Table of longitudinal speed of sound and minimum optical phonon frequency for crystals that contain silicon

I ran PET-OMat-S+D3(BJ) calculations in UPET for 9 crystals that contain silicon, and the table gives their longitudinal speed of sound and minimum optical phonon frequency.

```
crystal        structure  longitudinal speed of sound (km/s)  min. optical phonon at Γ (cm⁻¹)
Ru4SiGe3              R3                                 5.6                            120.6
WMo2Si6             C222                                 7.4                            163.3
Hf3Si3N8            Imm2                                 5.4                             72.3
Si3Ge3N8            R-3m                                10.0                            222.7
Hf3Si3P8              C2                                 4.9                             36.4
Sr2CaGa3Si3H3         R3                                 5.5                             99.3
AuSi2P3             Imm2                                 5.6                             68.5
Ti2NiPtSi2        Pmc2_1                                 6.3                            104.7
Si3Ge6Sn5            R3m                                 4.4                             28.1
```

At the top of the longitudinal speed of sound range is Si3Ge3N8 with 10.0 km/s, and at the bottom is Si3Ge6Sn5 with 4.4 km/s. The longitudinal speed of sound and the minimum optical phonon frequency tend to move together in this set: crystals with a higher longitudinal speed of sound usually have a higher minimum optical phonon frequency. Against this trend, AuSi2P3 has a minimum optical phonon frequency of 68.5 cm⁻¹, which is lower than the 99.3 cm⁻¹ of Sr2CaGa3Si3H3, although its longitudinal speed of sound of 5.6 km/s is higher than the 5.5 km/s of Sr2CaGa3Si3H3.